Below you will find 6 crystals of space group P3m1 that contain carbon, each with its formation energy, density and lattice parameter a as calculated in VASP 6.6.1 with TPSS.

```
crystal    formation energy (eV/atom)  density (g/cm³)  a (Å)
TiSiC2                          −0.19              3.5   3.25
ZrSiC2                          −0.10              4.4   3.38
HfTiSi4C6                       −0.19              4.8   3.18
TiMoC                           −0.52              6.9   3.00
HfSiC2                          −0.15              7.3   3.37
HfTi2CN2                        −1.56              8.3   3.11
```

The lattice parameter a is largest for ZrSiC2 (3.38 Å) and smallest for TiMoC (3.00 Å). On the whole, the formation energy goes up with the lattice parameter a: where the lattice parameter a is larger, the formation energy is mostly higher too. Compare HfTi2CN2 with TiMoC: the lattice parameter a is 3.11 Å for HfTi2CN2 and 3.00 Å for TiMoC, so HfTi2CN2 has the larger lattice parameter a. Even so, its formation energy of −1.56 eV/atom is lower than the −0.52 eV/atom of TiMoC.